I ran PBEsol calculations in SIESTA 5.4.2 for 8 crystals that contain tin and collected their Fermi velocity, density of states near the Fermi level and formation energy in the table below.

| crystal | structure | mean Fermi velocity (×10⁵ m/s) | DOS within 0.2 eV of the Fermi level (states/eV per atom) | formation energy (eV/atom) |
|---|---|---|---|---|
| Sc2AuSn | F-43m | 1.383 | 1.948 | -0.267 |
| Ni3Sn | Cu3Au type | 1.432 | 0.707 | -0.168 |
| Sc3Sn | Cu3Au type | 1.980 | 1.925 | -0.467 |
| CoAu2Sn | Heusler | 2.246 | 1.379 | 0.254 |
| LiRh2Sn | Heusler | 7.059 | 0.316 | -0.509 |
| Au2PtSn | Heusler | 7.812 | 0.431 | -0.026 |
| MgAuSn | half-Heusler | 10.209 | 0.338 | -0.408 |
| SnSb | CsCl type | 13.165 | 0.577 | 0.071 |

Knowing the formation energy of a crystal in this set tells me little about its density of states near the Fermi level. No crystal in the table exceeds CoAu2Sn in formation energy (0.254 eV/atom), and none falls below LiRh2Sn (-0.509 eV/atom).